# Table of distance to the site's neighbours and maximum gap near the Fermi level, point defects in crystals that contain arsenic

This table holds calculated distance to the site's neighbours and maximum gap near the Fermi level for 7 point defects in crystals that contain arsenic. The method was PBEsol, and the program was the unnamed code.

| crystal | crystal structure | defect | mean distance to neighbours (Å) | max. gap near the Fermi level (eV) |
|---|---|---|---|---|
| Al4As3P | Amm2 | Te-doped, cell of 64 atoms | 2.6940 | 1.26 |
| Al4GaAs5 | Cm | Pb-doped, cell of 50 atoms | 2.7423 | 0.98 |
| Ga3AsP2 | Cmc2_1 | Sn-doped, cell of 24 atoms | 2.5577 | 0.65 |
| Al4In3As7 | R3m | P-doped, cell of 42 atoms | 2.4267 | 0.64 |
| AlAs | zinc blende | Re-doped, cell of 54 atoms | 2.3956 | 0.58 |
| GaAs | wurtzite | Cu-doped, cell of 36 atoms | 2.3449 | 0.33 |
| MgGeAs2 | I-42d | Se-doped, cell of 32 atoms | 2.6136 | 0.33 |

The distance to the site's neighbours spans from 2.3449 Å for Cu-doped GaAs to 2.7423 Å for Pb-doped Al4GaAs5. In most cases, where the distance to the site's neighbours is larger, the maximum gap near the Fermi level is larger. Se-doped MgGeAs2 goes against this. Its distance to the site's neighbours is larger than that of P-doped Al4In3As7 (2.6136 Å against 2.4267 Å). Yet its maximum gap near the Fermi level is smaller (0.33 eV against 0.64 eV).